### Formation energy, Debye temperature and Drude plasma energy of crystals that contain niobium: calculated values

The table below gives the formation energy, Debye temperature and Drude plasma energy of 13 crystals that contain niobium, calculated with PBEsol in VASP.

```
crystal    structure  formation energy (eV/atom)  elastic Debye temperature (K)  Drude plasma energy (eV)
NbMoN           P3m1                       -0.61                            493                      6.34
NbV           P4/mmm                        0.05                            247                      6.95
NbMoN2          Imm2                       -0.98                            756                      4.97
NbZn3     Cu3Au type                       -0.17                            426                      4.59
NbAu3         P4/mmm                       -0.14                            223                      6.42
NbW3            Cmmm                       -0.05                            369                      7.05
TiNb2CN2        Amm2                       -1.03                            731                      4.01
NbCu2Pt       P4/mmm                        0.00                            199                      5.48
HfNb2N3       I4/mmm                       -1.49                            541                      8.35
TiNb       CsCl type                        0.07                            141                      7.88
NbW2Mo          P4mm                       -0.08                            385                      7.52
TiNb2C3         Immm                       -0.77                            829                      6.13
ZrNbC2         P-3m1                       -0.30                            639                      4.73
```

Crystals with a higher Debye temperature tend, on the whole, to have a lower formation energy. This does not hold for TiNb2C3 and HfNb2N3. The Debye temperature of TiNb2C3 is higher, at 829 K against 541 K, but its formation energy is higher, at -0.77 eV/atom against -1.49 eV/atom.

A further exception concerns NbW3 and NbAu3: NbW3 has the higher Debye temperature of the two (369 K against 223 K), yet its formation energy is higher than that of NbAu3 (-0.05 eV/atom against -0.14 eV/atom). Taking separately the 3 crystals that contain carbon, I find a mean Debye temperature of 733 K, compared with 378 K for the other crystals.